The table below lists the density of states near the Fermi level and substitution energy of 13 hafnium-doped crystals, calculated with HSE06 in the unnamed code.

```json
[
  {"crystal": "NiSi2", "crystal structure": "fluorite", "defect": "Hf-doped, cell of 24 atoms", "DOS within 0.4 eV of the Fermi level (states/eV per atom)": 0.299, "substitution energy (eV)": 3.00},
  {"crystal": "YC2", "crystal structure": "I4/mmm", "defect": "Hf-doped, cell of 24 atoms", "DOS within 0.4 eV of the Fermi level (states/eV per atom)": 0.216, "substitution energy (eV)": 1.15},
  {"crystal": "Ca3InO", "crystal structure": "Pm-3m", "defect": "Hf-doped, cell of 35 atoms", "DOS within 0.4 eV of the Fermi level (states/eV per atom)": 0.359, "substitution energy (eV)": 0.42},
  {"crystal": "ZrNi2Si2", "crystal structure": "I4/mmm", "defect": "Hf-doped, cell of 25 atoms", "DOS within 0.4 eV of the Fermi level (states/eV per atom)": 0.386, "substitution energy (eV)": 0.35},
  {"crystal": "TiAl", "crystal structure": "P4/mmm", "defect": "Hf-doped, cell of 32 atoms", "DOS within 0.4 eV of the Fermi level (states/eV per atom)": 0.601, "substitution energy (eV)": 0.26},
  {"crystal": "Zr5Ge3", "crystal structure": "P6_3/mcm", "defect": "Hf-doped, cell of 32 atoms", "DOS within 0.4 eV of the Fermi level (states/eV per atom)": 0.384, "substitution energy (eV)": 0.25},
  {"crystal": "TiSe", "crystal structure": "NiAs type", "defect": "Hf-doped, cell of 36 atoms", "DOS within 0.4 eV of the Fermi level (states/eV per atom)": 0.402, "substitution energy (eV)": 0.12},
  {"crystal": "Ti2Pd", "crystal structure": "I4/mmm", "defect": "Hf-doped, cell of 27 atoms", "DOS within 0.4 eV of the Fermi level (states/eV per atom)": 0.511, "substitution energy (eV)": 0.11},
  {"crystal": "TiAg", "crystal structure": "P4/nmm", "defect": "Hf-doped, cell of 32 atoms", "DOS within 0.4 eV of the Fermi level (states/eV per atom)": 0.316, "substitution energy (eV)": 0.10},
  {"crystal": "Sc9ZrIn2", "crystal structure": "P4/mmm", "defect": "Hf-doped, cell of 24 atoms", "DOS within 0.4 eV of the Fermi level (states/eV per atom)": 0.960, "substitution energy (eV)": -0.01},
  {"crystal": "Ta2Si", "crystal structure": "I4/mcm", "defect": "Hf-doped, cell of 24 atoms", "DOS within 0.4 eV of the Fermi level (states/eV per atom)": 0.418, "substitution energy (eV)": -0.09},
  {"crystal": "Ru", "crystal structure": "hcp", "defect": "Hf-doped, cell of 36 atoms", "DOS within 0.4 eV of the Fermi level (states/eV per atom)": 0.625, "substitution energy (eV)": -0.59},
  {"crystal": "NbIr", "crystal structure": "P4/mmm", "defect": "Hf-doped, cell of 32 atoms", "DOS within 0.4 eV of the Fermi level (states/eV per atom)": 0.649, "substitution energy (eV)": -0.61}
]
```

Of all crystals listed, Hf-doped NiSi2 shows the highest substitution energy (3.00 eV). At the other end of the range stands Hf-doped NbIr, with -0.61 eV. As a rule, though not without exceptions, a higher substitution energy is accompanied by a lower density of states near the Fermi level. The trend does not hold for all pairs. The substitution energy of Hf-doped TiAl is higher than that of Hf-doped TiAg (0.26 eV against 0.10 eV), but its density of states near the Fermi level is higher (0.601 states/eV per atom against 0.316 states/eV per atom). Averaged over the 3 crystals that contain silicon, the substitution energy is 1.09 eV. The average for the other crystals is 0.12 eV.